**Results table: band gaps of crystals of space group C2/m**

The table below lists the band gaps of 10 crystals of space group C2/m, calculated with PBEsol+D3 in GPAW. Prior to the calculations, each structure was relaxed with r2SCAN. The column for mean atomic mass follows from each formula and is not an output of the calculations. Calculated with PBEsol+D3, band gaps are usually smaller than those measured.

```json
[
  {"crystal": "Na6CdSn2", "band gap (eV)": 0.00, "mean atomic mass (u)": 54.20},
  {"crystal": "BiSbTe3", "band gap (eV)": 0.00, "mean atomic mass (u)": 142.71},
  {"crystal": "Ba2SrCaAg4Bi4", "band gap (eV)": 0.00, "mean atomic mass (u)": 139.15},
  {"crystal": "Ba2SrCaLi4Bi4", "band gap (eV)": 0.29, "mean atomic mass (u)": 105.50},
  {"crystal": "In2O3", "band gap (eV)": 0.87, "mean atomic mass (u)": 55.53},
  {"crystal": "Mg5ZnS6", "band gap (eV)": 1.78, "mean atomic mass (u)": 31.61},
  {"crystal": "Ga2O3", "band gap (eV)": 2.20, "mean atomic mass (u)": 37.49},
  {"crystal": "AlInO3", "band gap (eV)": 2.48, "mean atomic mass (u)": 37.96},
  {"crystal": "Rb6IBr5", "band gap (eV)": 3.64, "mean atomic mass (u)": 86.60},
  {"crystal": "Al2O3", "band gap (eV)": 4.65, "mean atomic mass (u)": 20.39}
]
```

By and large, mean atomic mass decreases as band gap increases across these crystals. Compare Rb6IBr5 with Mg5ZnS6. The band gap of Rb6IBr5 is larger (3.64 eV against 1.78 eV), yet its mean atomic mass (86.60 u) is higher than that of Mg5ZnS6 (31.61 u). Comparing Ba2SrCaLi4Bi4 with Na6CdSn2 gives another exception. The band gap is larger for Ba2SrCaLi4Bi4 (0.29 eV, compared with 0.00 eV for Na6CdSn2), yet the mean atomic mass of Ba2SrCaLi4Bi4 is higher (105.50 u, compared with 54.20 u for Na6CdSn2). Band gap decreases at every step of the series Al2O3 4.65 eV, Ga2O3 2.20 eV, In2O3 0.87 eV, where a single element moves down its group. Averaged over the 3 crystals that contain bismuth, the band gap is 0.10 eV, against 2.23 eV for the rest.